Data for point defects in crystals that contain niobium: maximum shift of a host atom and density of states near the Fermi level

Listed here are the maximum shift of a host atom and density of states near the Fermi level of 11 point defects in crystals that contain niobium, each value calculated with PBEsol in GPAW.

| crystal | crystal structure | defect | max. shift of a host atom (Å) | DOS within 0.4 eV of the Fermi level (states/eV per atom) |
|---|---|---|---|---|
| TaNbC | P3m1 | Ta interstitial, cell of 28 atoms | 2.09 | 0.39 |
| Ti3NbCo8 | P-4m2 | Ti vacancy (next to 12 Co, 2 Nb and 2 Ti), cell of 23 atoms | 0.26 | 1.42 |
| Nb3Ir | Pm-3n | Nb vacancy, cell of 31 atoms | 0.17 | 0.80 |
| NbAl3 | I4/mmm | Nb vacancy, cell of 35 atoms | 0.13 | 0.22 |
| Ti3NbSi4 | Pmmm | Si vacancy (site 2 of 2), cell of 31 atoms | 0.11 | 0.66 |
| NbSi2 | I4/mmm | Nb vacancy, cell of 26 atoms | 0.09 | 0.45 |
| TaNbAsP | Imm2 | As vacancy, cell of 35 atoms | 0.05 | 0.33 |
| NbWC2 | P-6m2 | W-on-Nb antisite, cell of 32 atoms | 0.04 | 0.37 |
| ScNbSi4 | I4/mmm | Nb vacancy, cell of 23 atoms | 0.03 | 0.48 |
| Nb3Rh | Pm-3n | Rh vacancy, cell of 31 atoms | 0.02 | 0.97 |
| Ta2NbC3 | P-3m1 | Ta-on-Nb antisite, cell of 24 atoms | 0.01 | 0.32 |

- In this table the highest density of states near the Fermi level belongs to the Ti vacancy in Ti3NbCo8, with 1.42 states/eV per atom, and the lowest density of states near the Fermi level to the Nb vacancy in NbAl3, with 0.22 states/eV per atom.
- In these data the density of states near the Fermi level shows no clear dependence on the maximum shift of a host atom.
- Averaged over the 3 crystals that contain tantalum, the density of states near the Fermi level is 0.35 states/eV per atom. For the rest it is 0.67 states/eV per atom.